### Table of point defects in crystals that contain silicon with maximum shift of a host atom and defect formation energy

Below are 8 point defects in crystals that contain silicon with their maximum shift of a host atom and defect formation energy. All values are calculated: PET-OMAD-S, run in UPET 0.3.1.

\begin{tabular}{lrrrr}
\hline
crystal & crystal structure & defect & max. shift of a host atom (Å) & defect formation energy (eV) \\
\hline
Si2Ge3Sn & P3m1 & Si-on-Ge antisite (next to 3 Si and 1 Sn), cell of 24 atoms & 0.05 & 0.106 \\
HfTiSi4 & F222 & Ti-on-Hf antisite, cell of 36 atoms & 0.07 & -0.280 \\
CoSi2 & fluorite & Co interstitial, cell of 25 atoms & 0.09 & 0.898 \\
Si2GeSnC2 & P3m1 & Sn vacancy, cell of 23 atoms & 0.23 & 4.277 \\
TiSiC2 & P3m1 & C-on-Si antisite (site 1 of 2), cell of 32 atoms & 0.24 & 4.411 \\
SiGe2 & I4\_1/amd & Si vacancy, cell of 29 atoms & 0.40 & 2.351 \\
Si3C & P3m1 & Si vacancy (site 8 of 9), cell of 35 atoms & 0.49 & 0.037 \\
Si7C & P-43m & C interstitial, cell of 33 atoms & 1.11 & 0.602 \\
\hline
\end{tabular}

The maximum shift of a host atom and the defect formation energy show no clear connection here. 4 crystals contain carbon. Their maximum shift of a host atom averages 0.52 Å, against 0.15 Å for the remaining ones. The C interstitial in Si7C has the largest maximum shift of a host atom in the table, 1.11 Å. The Si-on-Ge antisite in Si2Ge3Sn has the smallest, 0.05 Å. Neutral defects only. Each energy is for atoms exchanged with the pure elements.